# Mean nearest-neighbour distance and surface energy of films with (111) faces

Listed below are 12 films with (111) faces with their mean nearest-neighbour distance and surface energy, as obtained from SevenNet-0 calculations in SevenNet.

```
crystal     crystal structure    film  mean nearest-neighbour distance (Å)  surface energy (J/m²)
SrCa3(111)         Cu3Au type   6.4 Å                               3.8656                   0.19
LaPb3(111)         Cu3Au type   5.7 Å                               3.2144                   0.37
Au(111)                   fcc   7.1 Å                               2.9495                   0.72
Mg2Sn(111)       antifluorite  11.8 Å                               2.9035                   0.49
Ir(111)                   fcc   6.6 Å                               2.7269                   2.47
W(111)                    bcc  16.4 Å                               2.6054                   4.42
Ge(111)                 Pm-3m   7.7 Å                               2.5960                   0.42
CoCu3(111)         Cu3Au type   6.1 Å                               2.5355                   1.46
PbF2(111)            fluorite  10.4 Å                               2.5160                   0.22
Fe3Pt(111)         Cu3Au type   6.5 Å                               2.4918                   1.36
PdSe2(111)               Pa-3   7.3 Å                               2.4557                   0.23
NiSi2(111)           fluorite  12.5 Å                               2.3284                   0.76
```

Within this set of crystals, the mean nearest-neighbour distance cannot be inferred from the surface energy, since no clear connection between the two is present.